For 10 crystals of four elements I computed the formation energy, volume per atom and density with PBEsol in VASP. The table gives the results. Only the mean atomic mass is not a calculated quantity here, since it follows from the formula.

| crystal | structure | formation energy (eV/atom) | volume per atom (Å³) | density (g/cm³) | mean atomic mass (u) |
|---|---|---|---|---|---|
| Zn2BiSbN4 | I-4m2 | 0.4773 | 12.24 | 8.8 | 65 |
| Mn2NiCuSb2 | R3m | -0.0136 | 17.20 | 7.7 | 79 |
| CdHg3TeS3 | Pmm2 | -0.1156 | 22.11 | 8.8 | 117 |
| Pt3TeSe3S2 | R3 | -0.3935 | 20.13 | 9.3 | 113 |
| Cu4SiGeS6 | P1 | -0.4317 | 17.52 | 4.3 | 46 |
| Al3Ga2In3N8 | P3m1 | -0.6402 | 12.51 | 5.6 | 42 |
| Be3Cd3SeS5 | Cm | -0.7054 | 19.66 | 4.2 | 50 |
| BaNi2As2O8 | R-3 | -1.4987 | 12.72 | 5.3 | 41 |
| ZrTi2CN2 | P3m1 | -1.5754 | 10.41 | 6.0 | 38 |
| V2InCuO6 | P4/mmm | -1.6512 | 10.49 | 6.0 | 38 |

As a tendency, I see a higher mean atomic mass in the crystals whose volume per atom is larger. An exception to this tendency: Cu4SiGeS6 has a volume per atom of 17.52 Å³, above the 12.24 Å³ of Zn2BiSbN4, but its mean atomic mass (46 u) is lower than that of Zn2BiSbN4 (65 u). Taking the 4 crystals that contain sulfur separately, I get a mean volume per atom of 19.86 Å³. The other crystals average 12.60 Å³. Calculations of this kind leave open whether all of these crystals can be made. Some have only been proposed on paper.